Given: the net spin moments per atom of 14 crystals that contain titanium, as calculated with PBE in GPAW 26.7.0. The mean atomic mass needs no calculation of the crystal. The formula gives it.

```json
[
  {"crystal": "TiAl2Co2W (P-4m2)", "net moment per atom (μB)": 0.11, "mean atomic mass (u)": 67.3},
  {"crystal": "Ti4Ga2FeCo5 (Amm2)", "net moment per atom (μB)": 0.17, "mean atomic mass (u)": 56.8},
  {"crystal": "Ti2FeCo (Heusler)", "net moment per atom (μB)": 0.23, "mean atomic mass (u)": 52.6},
  {"crystal": "TiTaO4 (I-4m2)", "net moment per atom (μB)": 0.13, "mean atomic mass (u)": 48.8},
  {"crystal": "TiMoN2 (P3m1)", "net moment per atom (μB)": 0.05, "mean atomic mass (u)": 43.0},
  {"crystal": "TiInO3 (R3c)", "net moment per atom (μB)": 0.14, "mean atomic mass (u)": 42.1},
  {"crystal": "Sr2TiRuO6 (I4/m)", "net moment per atom (μB)": 0.20, "mean atomic mass (u)": 42.0},
  {"crystal": "Ti3TaO8 (C222)", "net moment per atom (μB)": 0.04, "mean atomic mass (u)": 37.7},
  {"crystal": "Ti3InO6 (R3)", "net moment per atom (μB)": 0.30, "mean atomic mass (u)": 35.4},
  {"crystal": "ZrTi2RuO8 (Immm)", "net moment per atom (μB)": 0.16, "mean atomic mass (u)": 34.7},
  {"crystal": "TiNbO4 (P-42_1m)", "net moment per atom (μB)": 0.09, "mean atomic mass (u)": 34.1},
  {"crystal": "YTi4Cu3O12 (Im-3)", "net moment per atom (μB)": 0.10, "mean atomic mass (u)": 33.1},
  {"crystal": "TiFe2O5 (Cmcm)", "net moment per atom (μB)": 0.00, "mean atomic mass (u)": 29.9},
  {"crystal": "TiVO4 (P2_1/c)", "net moment per atom (μB)": 0.17, "mean atomic mass (u)": 27.1}
]
```

At 0.30 μB, the net spin moment per atom of Ti3InO6 is the largest. At 0.00 μB, that of TiFe2O5 is the smallest. Here the mean atomic mass does not follow the net spin moment per atom in any clear pattern.